Results on effective hole mass and Poisson's ratio for crystals of three elements

Listed here are 13 crystals of three elements with their effective hole mass and Poisson's ratio, each obtained from a PBE calculation in VASP.

| crystal | structure | hole mass (mₑ) | Poisson's ratio |
|---|---|---|---|
| Si3GeO8 | Cmmm | 1.3 | 0.2145 |
| GaBP2 | R3m | 0.3 | 0.2054 |
| Si5SnC6 | P3m1 | 0.6 | 0.1810 |
| CsKI2 | P-3m1 | 1.2 | 0.2926 |
| Ca3PI3 | Pm-3m | 0.4 | 0.2398 |
| Li4BrCl3 | R-3m | 0.9 | 0.2417 |
| Li3AgO3 | P4_2/mnm | 1.7 | 0.3010 |
| Sc3GaN4 | R-3m | 0.7 | 0.2621 |
| CdPb3S4 | R-3m | 0.3 | 0.3281 |
| Zn3HgS4 | P3m1 | 0.4 | 0.3160 |
| Ga3As2P | I-4m2 | 0.1 | 0.2266 |
| MgZnSe2 | Cmmm | 0.6 | 0.3736 |
| Ga2InN3 | Imm2 | 0.2 | 0.2719 |

No clear connection between effective hole mass and Poisson's ratio appears in these results. Taking the 3 crystals that contain phosphorus separately, their mean Poisson's ratio is 0.2239, and that of the others 0.2782.